The table lists the densities of states near the Fermi level of 7 crystals that contain gallium, calculated with PBEsol in Quantum ESPRESSO 7.5. The column of mean atomic mass is derived from the chemical formula alone.

```
crystal    structure  DOS within 0.2 eV of the Fermi level (states/eV per atom)  mean atomic mass (u)
AlGa4         P4/nbm                                                       0.40                  61.2
Hf2GaAgO6     P4/mmm                                                       0.44                  63.1
GaSbAsN          R3m                                                       0.43                  70.1
Ga3Sb2N         P3m1                                                       0.25                  77.8
GaInSbN       Pmn2_1                                                       0.27                  80.1
GaMoAs          I4mm                                                       0.23                  80.2
Ga5Sb4As         R3m                                                       0.03                  91.1
```

Values of the density of states near the Fermi level range from 0.03 states/eV per atom for Ga5Sb4As to 0.44 states/eV per atom for Hf2GaAgO6. Crystals with a higher density of states near the Fermi level tend to have a lower mean atomic mass, though not without exceptions. One departure from this is found for Hf2GaAgO6 compared with AlGa4. The density of states near the Fermi level is higher for Hf2GaAgO6 (0.44 states/eV per atom against 0.40 states/eV per atom), but the mean atomic mass is higher (63.1 u against 61.2 u).